## Density of states near the Fermi level and formation energy of crystals that contain nickel

Calculations with PBEsol in Quantum ESPRESSO supply the density of states near the Fermi level and formation energy of 12 crystals that contain nickel, which the following table sets side by side. Unlike the other columns, the mean atomic mass needs no calculation beyond the formula itself.

| crystal | structure | DOS within 0.2 eV of the Fermi level (states/eV per atom) | mean atomic mass (u) | formation energy (eV/atom) |
|---|---|---|---|---|
| Al3Ni2 | P-3m1 | 0.261 | 39.67 | −0.6102 |
| NiPtSi4 | R-3m | 0.327 | 61.02 | −0.4395 |
| Al4Ni3Ag | Cmmm | 0.328 | 48.98 | −0.4956 |
| NiPdSi4 | R-3m | 0.339 | 46.24 | −0.3367 |
| NiPtGe2 | P2_1/m | 0.359 | 99.76 | −0.4434 |
| NiCuSbAs | P3m1 | 0.396 | 79.73 | −0.1362 |
| Al4Ni | I4/m | 0.400 | 33.32 | −0.1776 |
| CoNiC4 | R-3m | 0.541 | 27.61 | 1.6767 |
| MnFe2NiPt2 | P4/mmm | 0.858 | 102.58 | −0.1307 |
| NiRuW4 | R-3m | 1.011 | 149.19 | 0.8282 |
| Ni4Mo | I4/m | 1.021 | 66.14 | −0.0982 |
| NiW2 | fluorite | 1.228 | 142.12 | 0.8094 |

Where the density of states near the Fermi level is higher, the formation energy tends to be higher too. Compare Ni4Mo with CoNiC4. The density of states near the Fermi level is higher for Ni4Mo, 1.021 states/eV per atom against 0.541 states/eV per atom, and still the formation energy of Ni4Mo is lower: −0.0982 eV/atom against 1.6767 eV/atom. The density of states near the Fermi level ranges from 0.261 states/eV per atom for Al3Ni2 up to 1.228 states/eV per atom for NiW2.